This table lists the density and mean nearest-neighbour distance of 12 crystals of two elements, calculated with sX-LDA in VASP. The column of mean atomic mass is computed from composition, not from the calculations.

```
crystal,density (g/cm³),mean nearest-neighbour distance (Å),mean atomic mass (u)
Hf3Pt (Pm-3n),16.61,2.71,182.64
AgAu (CsCl type),14.54,2.83,152.42
CdTe (wurtzite),5.87,2.80,120.00
Nb3Pt (Pm-3n),11.74,2.63,118.45
PtS2 (P6_3mc),7.76,2.35,86.40
Y2Se3 (P-3m1),5.40,2.81,82.95
AlSb (NiAs type),5.55,2.81,74.37
InS (P6_3/mmc),4.76,2.51,73.44
SnS2 (CdI2 type),4.52,2.55,60.94
AlAs (NiAs type),4.90,2.58,50.95
GaS (P6_3/mmc),3.99,2.32,50.89
Y2O3 (P-3m1),5.86,2.23,45.16
```

In general, a higher mean atomic mass is accompanied by a higher density, with some exceptions. InS and Y2O3 run against the tendency: with a mean atomic mass of 73.44 u against 45.16 u, InS has the higher mean atomic mass, whereas its density, 4.76 g/cm³ against 5.86 g/cm³, is lower. Density is the mean atomic mass divided by the volume per atom. For InS the volume per atom is 25.62 Å³ and for Y2O3 it is 12.79 Å³, and this larger volume makes InS less dense than Y2O3 despite its heavier atoms. CdTe and Nb3Pt have nearly the same mean atomic mass (120.00 u and 118.45 u) but clearly different values of the density (5.87 g/cm³ and 11.74 g/cm³). The 3 crystals that contain platinum have a mean density of 12.04 g/cm³, compared with 6.15 g/cm³ for the others. Within the table, the density is highest for Hf3Pt, at 16.61 g/cm³, and lowest for GaS, at 3.99 g/cm³.